Below are gap between filled and empty levels and maximum atomic spin moment of 13 point defects in crystals that contain phosphorus. The values come from LAK calculations run in VASP. Structures were relaxed beforehand with PBEsol.

<table>
<tr><th>crystal</th><th>crystal structure</th><th>defect</th><th>gap between filled and empty levels (eV)</th><th>max. spin moment of an atom (μB)</th></tr>
<tr><td>Al4Sb3P</td><td>P-43m</td><td>Sb interstitial, cell of 33 atoms</td><td>0.158</td><td>0.201</td></tr>
<tr><td>Au3PS3</td><td>R3c</td><td>P vacancy, cell of 27 atoms</td><td>0.234</td><td>0.379</td></tr>
<tr><td>Ti4PbP6O24</td><td>R-3</td><td>Ti vacancy (site 2 of 2), cell of 34 atoms</td><td>0.000</td><td>0.582</td></tr>
<tr><td>GaP</td><td>zinc blende</td><td>P interstitial, cell of 33 atoms</td><td>0.037</td><td>0.119</td></tr>
<tr><td>Ca3PI3</td><td>I4_132</td><td>Te-doped, cell of 28 atoms</td><td>0.162</td><td>0.277</td></tr>
<tr><td>Al4SbAs2P</td><td>Pm</td><td>As interstitial, cell of 33 atoms</td><td>0.193</td><td>0.183</td></tr>
<tr><td>Al5As4P</td><td>R3m</td><td>As vacancy (site 1 of 4), cell of 39 atoms</td><td>0.000</td><td>0.084</td></tr>
<tr><td>Na3AlP2</td><td>Ibam</td><td>Al vacancy, cell of 23 atoms</td><td>0.000</td><td>0.296</td></tr>
<tr><td>AlIn3As3P</td><td>P3m1</td><td>In vacancy (site 1 of 3), cell of 31 atoms</td><td>0.000</td><td>0.353</td></tr>
<tr><td>Al2PN</td><td>P3m1</td><td>P vacancy, −2% biaxial strain in the (0001) plane, cell of 35 atoms</td><td>0.415</td><td>0.137</td></tr>
<tr><td>BP</td><td>zinc blende</td><td>P vacancy, cell of 31 atoms</td><td>0.000</td><td>0.112</td></tr>
<tr><td>AlIn4AsP4</td><td>R3m</td><td>As interstitial, cell of 31 atoms</td><td>0.036</td><td>0.235</td></tr>
<tr><td>Al6Sb3As2P</td><td>P31m</td><td>P-on-Al antisite (next to 1 As and 3 Sb), cell of 36 atoms</td><td>0.141</td><td>0.000</td></tr>
</table>

At the top of the maximum atomic spin moment range is the Ti vacancy in Ti4PbP6O24 with 0.582 μB. At the bottom is the P-on-Al antisite in Al6Sb3As2P with 0.000 μB. In this set, maximum atomic spin moment does not follow gap between filled and empty levels in any clear way.